## Calculated band gaps of crystals that contain oxygen

We calculated the band gaps for 11 crystals that contain oxygen with MS2 in VASP. The results are given in the table. The calculations started from structures that had been relaxed with PBEsol. Unlike the other columns, the mean atomic mass was not calculated but taken from the chemical formula.

```
crystal,structure,band gap (eV),mean atomic mass (u)
Cd2SO,P3m1,0.000,68
SbO2,fluorite,0.000,51
WGeO4,Cmmm,0.000,53
Ba2TiNbO6,P4/mmm,0.000,51
CoAgO2,P6_3/mmc,1.331,50
SiO2,fluorite,2.320,20
La2MgGeO6,P4/mmm,3.263,47
TiO2,P3_221,3.784,27
TiSi2SnO8,P3,3.848,29
SiGeO4,P2,4.463,27
SiO2,P4_32_12,6.085,20
```

When the crystals were compared by mean atomic mass and by band gap, a higher mean atomic mass was mostly matched by a smaller band gap. This did not hold for TiSi2SnO8 and SiO2 (fluorite). Although the mean atomic mass was higher for TiSi2SnO8 (29 u) than for SiO2 (fluorite) (20 u), the band gap of TiSi2SnO8 (3.848 eV) was larger than that of SiO2 (fluorite) (2.320 eV).